Elastic constant C44, bulk modulus and mean nearest-neighbour distance of crystals of space group P3m1 that contain carbon

For 9 crystals of space group P3m1 that contain carbon, the elastic constant C44, bulk modulus and mean nearest-neighbour distance were calculated with GFN1-xTB in tblite 0.8.0, and the results are collected below. Only the mean atomic mass is not a calculated result. It is obtained from the formula.

<table>
<tr><th>crystal</th><th>C44 (GPa)</th><th>bulk modulus (GPa)</th><th>mean atomic mass (u)</th><th>mean nearest-neighbour distance (Å)</th></tr>
<tr><td>SiC2</td><td>155.30</td><td>254.4</td><td>17.4</td><td>1.714</td></tr>
<tr><td>Si5SnC6</td><td>96.85</td><td>200.5</td><td>27.6</td><td>1.934</td></tr>
<tr><td>Si4SnC5</td><td>92.60</td><td>199.4</td><td>29.1</td><td>1.934</td></tr>
<tr><td>Si5PbC6</td><td>96.31</td><td>183.8</td><td>35.0</td><td>1.942</td></tr>
<tr><td>HfSi4C5</td><td>6.74</td><td>170.6</td><td>35.1</td><td>1.952</td></tr>
<tr><td>Si4SnC3</td><td>52.12</td><td>136.7</td><td>33.4</td><td>1.963</td></tr>
<tr><td>Si5Ge3SnC3</td><td>27.41</td><td>101.9</td><td>42.8</td><td>2.109</td></tr>
<tr><td>Si3Ge3SnC</td><td>27.57</td><td>84.6</td><td>54.1</td><td>2.265</td></tr>
<tr><td>Ge5PbC2</td><td>2.33</td><td>56.8</td><td>74.3</td><td>2.188</td></tr>
</table>

On the whole, the elastic constant C44 is lower where the mean atomic mass is higher, although the rule is not strict. One exception is Si3Ge3SnC, which has a higher mean atomic mass than HfSi4C5 (54.1 u against 35.1 u) but a higher elastic constant C44 (27.57 GPa against 6.74 GPa).